**A computational survey of change in volume per atom and distance to the site's neighbours in point defects in crystals that contain selenium**

For 19 point defects in crystals that contain selenium, the table lists the change in volume per atom and distance to the site's neighbours as computed with r2SCAN. I ran all calculations in VASP.

| crystal | crystal structure | defect | change in volume (%) | mean distance to neighbours (Å) |
|---|---|---|---|---|
| Ta4GaSe8 | F-43m | 25% Nb | 0.4 | 2.78 |
| MnSe2O6 | P2_1/c | 25% Sb | 0.8 | 1.93 |
| Mg3Zn3TeSe5 | P31m | 20% Sb | 4.0 | 2.67 |
| Cd4Se3S | Pm-3m | 12.5% In | 0.6 | 2.81 |
| Hg2SeS | P3m1 | I-doped, cell of 36 atoms | 2.3 | 3.09 |
| Mg3SeS2 | P3m1 | Bi-doped, cell of 24 atoms | 4.2 | 2.78 |
| Sn5Se7 | C2/m | 20% Bi | 0.0 | 2.84 |
| ZnCuAgSnSe4 | I-4 | Bi-doped, cell of 32 atoms | 1.2 | 2.76 |
| GaCuSe2 | I-42d | Si-doped, cell of 32 atoms | 0.5 | 2.45 |
| InCuSe2 | I-42d | Tl-doped, cell of 32 atoms | 0.4 | 2.71 |
| Mg3HgSe2S2 | P3m1 | 12.5% As | 0.1 | 2.56 |
| Rb2Pd3Se4 | Fddd | Ni-doped, cell of 36 atoms | -0.8 | 2.34 |
| Zn3Cd3SeS5 | Cm | Al-doped, cell of 24 atoms | 1.8 | 2.36 |
| CuBiSeO | P4/nmm | Co-doped, cell of 32 atoms | 0.5 | 2.64 |
| PdSbSe | P2_13 | Br-doped, cell of 24 atoms | 1.4 | 2.77 |
| Mg2Cd2Te3Se | R3m | Bi-doped, cell of 32 atoms | 0.3 | 2.85 |
| Se | Pm-3m | I-doped, cell of 64 atoms | 1.5 | 3.04 |
| Cd3Hg3TeSe5 | P3m1 | 11.1% In | 0.8 | 2.75 |
| MgHgTeSe | R3m | Cu-doped, cell of 28 atoms | -2.7 | 2.49 |

Sorting the crystals by change in volume per atom reveals no clear pattern in the distance to the site's neighbours. In terms of change in volume per atom, Bi-doped Mg3SeS2 (4.2 %) and Cu-doped MgHgTeSe (-2.7 %) mark the two ends of the set. Among the crystals, 3 contain zinc. Their mean change in volume per atom is 2.3 %, compared with 0.6 % for the others.